### Crystals that contain selenium and their band gaps

Below are 7 crystals that contain selenium. Their band gaps were calculated with MS1. The program was VASP 6.6.1. Structure relaxation was done separately, with PBEsol. The mean atomic mass was not calculated. It is taken from the formula.

```
crystal	structure	band gap (eV)	mean atomic mass (u)
Li2AlGaTe2Se2	P1	2.5	65.5
Li2AlGaTeSe3	P1	2.7	59.4
Ba2MnCu2Se2O2	I4/mmm	0.0	71.8
Ba2NiCu2Se2O2	I4/mmm	0.0	72.3
Li2AlGaSe4	Pc	3.0	53.3
Ba2CoCu2Se2O2	I4/mmm	0.0	72.3
Li4Al2Ga2Te5Se3	P1	2.2	68.5
```

Crystals with a larger band gap mostly have a lower mean atomic mass. The mean band gap is 0.0 eV for the 3 crystals that contain copper. It is 2.6 eV for the others.